This table contains calculated values of the effective hole mass and formation energy for 9 crystals of space group P4/mmm. The calculations were made with r2SCAN+rVV10 in the unnamed code. Unlike the other values, the mean atomic mass is obtained from the formula alone.

| crystal | mean atomic mass (u) | hole mass (mₑ) | formation energy (eV/atom) |
|---|---|---|---|
| SrTiAl2O6 | 29 | 0.67 | -2.95 |
| Ca3MnO4 | 30 | 0.88 | -2.91 |
| MgHfAl2O6 | 35 | 1.76 | -2.97 |
| CaHfAl2O6 | 37 | 0.82 | -3.26 |
| SrHfAl2O6 | 42 | 1.74 | -3.28 |
| HfAl2PbO6 | 54 | 0.47 | -2.81 |
| TaInSn2O6 | 63 | 0.67 | -1.88 |
| ZrTiPb2O6 | 65 | 0.46 | -2.64 |
| ScPb2SbO6 | 68 | 0.62 | -2.07 |

Where the formation energy is higher, the effective hole mass is usually smaller. This does not hold for TaInSn2O6 and HfAl2PbO6. The formation energy of TaInSn2O6 is higher, -1.88 eV/atom against -2.81 eV/atom, while its effective hole mass is larger, 0.67 mₑ against 0.47 mₑ.

Crystals that contain aluminium, 5 in number, have a mean formation energy of -3.05 eV/atom. For the others the mean is -2.38 eV/atom. The series MgHfAl2O6 -2.97 eV/atom, CaHfAl2O6 -3.26 eV/atom, SrHfAl2O6 -3.28 eV/atom follows one element down its group, and the formation energy is lower at each step.